## Elastic constant C11, transverse speed of sound and maximum zone-centre phonon frequency without LO shift of crystals that contain titanium

Entries: 12 crystals that contain titanium. For each, elastic constant C11, transverse speed of sound and maximum zone-centre phonon frequency without LO shift as calculated with PET-OMat-S (UPET). Not all of these crystals are necessarily makeable. This type of calculation does not decide that, and some exist only on paper.

| crystal | structure | C11 (GPa) | transverse speed of sound (km/s) | max. phonon at Γ, no LO shift (cm⁻¹) |
|---|---|---|---|---|
| TiCrSiC | R3m | 239.45 | 2.53 | 679.80 |
| Ti2ZnNiO6 | R3 | 310.16 | 3.68 | 676.38 |
| Ti6CrGeC4 | P-6m2 | 344.86 | 4.48 | 665.83 |
| Ti4CN3 | I4/mmm | 534.92 | 5.81 | 648.89 |
| Hf2TiVN4 | P4mm | 447.72 | 3.66 | 648.19 |
| TiInO3 | R3c | 216.23 | 2.93 | 612.80 |
| Zr2TiNbN4 | P4/mmm | 513.76 | 4.27 | 507.93 |
| TiIn3O6 | R3 | 240.19 | 2.93 | 505.35 |
| TiN | rock salt | 531.12 | 5.36 | 486.57 |
| TiAl2Ag | Heusler | 119.53 | 2.37 | 283.60 |
| TiCuRu2 | P4/mmm | 336.66 | 2.96 | 264.69 |
| TiNiWMo | F-43m | 245.48 | 2.37 | 247.55 |

Range of elastic constant C11: from 119.53 GPa for TiAl2Ag to 534.92 GPa for Ti4CN3. Where the elastic constant C11 is higher, the transverse speed of sound is mostly higher too.

TiNiWMo vs TiInO3: the elastic constant C11 of TiNiWMo is higher (245.48 GPa vs 216.23 GPa), its transverse speed of sound lower (2.37 km/s vs 2.93 km/s). Contrary to the trend. The 4 crystals that contain nitrogen average 506.88 GPa in elastic constant C11. The others average 256.57 GPa.